**Band gaps of crystals with the cubic perovskite structure that contain oxygen**

I calculated the band gaps of 14 crystals with the cubic perovskite structure that contain oxygen with HSE06 in PySCF, and the results are in the table below. The crystal structures were relaxed beforehand with a different method, r2SCAN. Unlike the other columns, the mean atomic mass was not calculated but taken from the formula.

| crystal | mean atomic mass (u) | band gap (eV) |
|---|---|---|
| HfPbO3 | 86.7 | 3.476 |
| SnPbO3 | 74.8 | 2.505 |
| PbZrO3 | 69.3 | 3.412 |
| SrHfO3 | 62.8 | 5.299 |
| BaGeO3 | 51.6 | 0.364 |
| SrSnO3 | 50.9 | 2.662 |
| BaTiO3 | 46.6 | 2.989 |
| SrZrO3 | 45.4 | 4.746 |
| TiSnO3 | 42.9 | 1.984 |
| CaSnO3 | 41.4 | 3.129 |
| SrTiO3 | 36.7 | 3.131 |
| CaZrO3 | 35.9 | 4.827 |
| TiGeO3 | 33.7 | 3.178 |
| CaTiO3 | 27.2 | 3.272 |

I don't see a clear connection between the band gap and the mean atomic mass in these results. The smallest band gap belongs to BaGeO3, at 0.364 eV. The largest belongs to SrHfO3, at 5.299 eV.